Calculated maximum shift of a host atom, outward shift of the neighbours and density of states near the Fermi level of point defects in crystals that contain copper

I used GPAW with PBEsol to calculate the maximum shift of a host atom, outward shift of the neighbours and density of states near the Fermi level of 10 point defects in crystals that contain copper. The table collects the results.

| crystal | crystal structure | defect | max. shift of a host atom (Å) | mean outward shift of neighbours (Å) | DOS within 0.4 eV of the Fermi level (states/eV per atom) |
|---|---|---|---|---|---|
| Al4CuPt | I422 | Al vacancy, cell of 23 atoms | 0.185 | −0.021 | 0.380 |
| Cu3AgAs4S4 | Pm | S vacancy (site 2 of 4), cell of 23 atoms | 1.023 | 0.016 | 0.093 |
| NiCu7 | Fm-3m | Ni-on-Cu antisite (next to 12 Cu), cell of 32 atoms | 0.011 | −0.011 | 0.401 |
| Al5CuW2 | P4/mmm | Al-on-Cu antisite, cell of 32 atoms | 0.064 | 0.023 | 0.243 |
| Al6CuPt | P4/mmm | Cu-on-Al antisite (site 1 of 3), cell of 32 atoms | 0.074 | −0.037 | 0.375 |
| Al8Cu3Ru | C222 | Ru-on-Cu antisite (site 1 of 3), cell of 36 atoms | 0.049 | 0.005 | 0.405 |
| TiAl2Cu | P4/mmm | Ti vacancy, cell of 31 atoms | 0.041 | −0.025 | 0.483 |
| CuPtSn2 | P-6m2 | Cu vacancy, cell of 31 atoms | 0.103 | −0.073 | 0.393 |
| Hf2Cu | I4/mmm | Hf-on-Cu antisite, −1% biaxial strain in the (001) plane, cell of 27 atoms | 0.060 | 0.029 | 0.782 |
| Al2CuS4 | – | S vacancy (next to 3 Cu), sheet, cell of 27 atoms | 0.563 | 0.563 | 0.270 |

The density of states near the Fermi level and the outward shift of the neighbours do not appear to be related in any clear way here. No crystal here has an outward shift of the neighbours above that of the S vacancy in Al2CuS4 (0.563 Å) or below that of the Cu vacancy in CuPtSn2 (−0.073 Å).